We ran WC calculations in SIESTA on 9 sheets that contain selenium, and what you see in the table are the resulting electron affinity and band gap. Before these calculations, the crystal structures had already been relaxed with PBE.

```
crystal        electron affinity (eV)  band gap (eV)
Bi3SbTe2Se4                     4.989           0.90
Ga2SeS                          3.943           2.01
AlGaIn2Te2Se2                   4.540           0.49
Sb2TeSe2                        4.901           0.74
GaSe                            4.012           1.80
SnSeS                           5.287           0.94
BiSb3Te2Se4                     4.952           0.80
BiSbTeSe2                       4.976           0.82
Bi2TeSe2                        5.033           1.05
```

For band gap and electron affinity, there's no clear pattern across the table. Among these crystals, SnSeS has the largest electron affinity, 5.287 eV, while Ga2SeS has the smallest, 3.943 eV.